# Crystals that contain bromine and their band gap, formation energy and mean nearest-neighbour distance

Each row of the table is one of 9 crystals that contain bromine. The columns give the band gap, formation energy and mean nearest-neighbour distance from PBEsol calculations. GPAW was used for all of them.

| crystal | structure | band gap (eV) | formation energy (eV/atom) | mean nearest-neighbour distance (Å) |
|---|---|---|---|---|
| Mg4GeBr4 | P-43m | 0.63 | −0.815 | 2.7352 |
| VMnBi2Br2 | Pm | 0.00 | −0.150 | 2.6299 |
| Tl4BrCl3 | Pm-3m | 1.87 | −0.928 | 3.1928 |
| CsHgBr3 | P6_3mc | 1.67 | −1.175 | 3.0162 |
| InAgBr2 | R3m | 1.69 | −0.461 | 2.7548 |
| Ca6Bi3Br2Cl | P31m | 1.02 | −1.343 | 2.9453 |
| Cs2GeSnBrCl5 | Pmmm | 0.19 | −1.432 | 2.8841 |
| CuBr | wurtzite | 0.44 | −0.331 | 2.4244 |
| Cu2AsBr | P3m1 | 0.00 | −0.005 | 2.3265 |

A higher formation energy usually means a smaller mean nearest-neighbour distance in this table. The link is a tendency, not an exact one. Compare Tl4BrCl3 with Cs2GeSnBrCl5. The formation energy of Tl4BrCl3 is higher, −0.928 eV/atom against −1.432 eV/atom. But the mean nearest-neighbour distance of Tl4BrCl3 is larger, 3.1928 Å against 2.8841 Å. The range of the mean nearest-neighbour distance runs from 2.3265 Å for Cu2AsBr to 3.1928 Å for Tl4BrCl3.